Logged here are 9 point defects in crystals that contain indium with their defect formation energy and maximum shift of a host atom, computed at the MACE-MPA-0+D3(BJ) level using MACE.

```
crystal     crystal structure                                                                                defect  defect formation energy (eV)  max. shift of a host atom (Å)
Sc3In2N5                 C2/m                                            Sc vacancy (site 1 of 2), cell of 29 atoms                           6.9                           0.17
Sc2GaInO6                  R3                                                     Ga interstitial, cell of 41 atoms                           3.4                           1.71
Ga3InTeSe3               P3m1  Se vacancy (site 1 of 3), −2.4% biaxial strain in the (0001) plane, cell of 31 atoms                           3.0                           0.16
Ga2In3As4P                R3m                                                     In interstitial, cell of 31 atoms                           2.4                           2.71
Al2InP3                  Imm2                                   P vacancy (next to 2 Al and 2 In), cell of 29 atoms                           2.4                           0.55
AlGaIn6N8                P3m1                                             N vacancy (site 3 of 4), cell of 31 atoms                           2.1                           0.22
InP                  wurtzite                                                      P interstitial, cell of 37 atoms                           2.0                           1.19
Ga3InSe3S                P3m1                                                     Ga interstitial, cell of 33 atoms                           0.5                           0.23
GaIn3O6                    R3                                     Ga-on-In antisite (site 1 of 3), cell of 40 atoms                          -0.3                           0.16
```

No obvious pattern links the maximum shift of a host atom of these crystals to their defect formation energy.

The defects are neutral, and their energies are for atoms exchanged with the pure elements.